This page collects calculated values of Poisson's ratio, elastic constant C44, elastic constant C11 and transverse speed of sound for 14 crystals of two elements. All calculations were carried out in UPET 0.3.1 with PET-MAD-S 1.6.

| crystal | structure | Poisson's ratio | C44 (GPa) | C11 (GPa) | transverse speed of sound (km/s) |
|---|---|---|---|---|---|
| ZrZn3 | Fm-3m | 0.373 | 24.00 | 123.4 | 1.8 |
| TaMo | CsCl type | 0.317 | 65.70 | 310.4 | 2.4 |
| ZnSe | zinc blende | 0.286 | 40.20 | 86.2 | 2.4 |
| BaF2 | fluorite | 0.299 | 30.25 | 95.3 | 2.4 |
| Al2Pt | antifluorite | 0.379 | 33.64 | 170.0 | 2.0 |
| CdS2 | Pa-3 | 0.310 | 28.00 | 96.4 | 2.4 |
| YPt3 | Cu3Au type | 0.306 | 77.76 | 231.4 | 2.1 |
| BaBr2 | fluorite | 0.324 | 7.84 | 45.1 | 1.5 |
| AgPt3 | Cu3Au type | 0.391 | 60.04 | 238.7 | 1.6 |
| V2C | CdI2 type | 0.268 | 64.06 | 459.9 | 4.5 |
| HfIr3 | Cu3Au type | 0.210 | 220.00 | 428.5 | 3.0 |
| HfS2 | Fd-3m | 0.234 | 38.24 | 76.9 | 2.3 |
| LiHg | CsCl type | 0.341 | 23.69 | 42.5 | 1.2 |
| V2In | I4/mmm | 0.303 | 95.54 | 190.0 | 2.9 |

Taken as a whole, the entries with a higher elastic constant C11 also show a higher elastic constant C44 in most cases. One departure concerns ZrZn3 and HfS2. The elastic constant C11 is 123.4 GPa for ZrZn3 and 76.9 GPa for HfS2, while the elastic constant C44 is 24.00 GPa and 38.24 GPa respectively, so the elastic constant C44 of ZrZn3 is lower despite the higher elastic constant C11. Of all entries, V2C shows the highest elastic constant C11 (459.9 GPa). At the other end stands LiHg, with 42.5 GPa.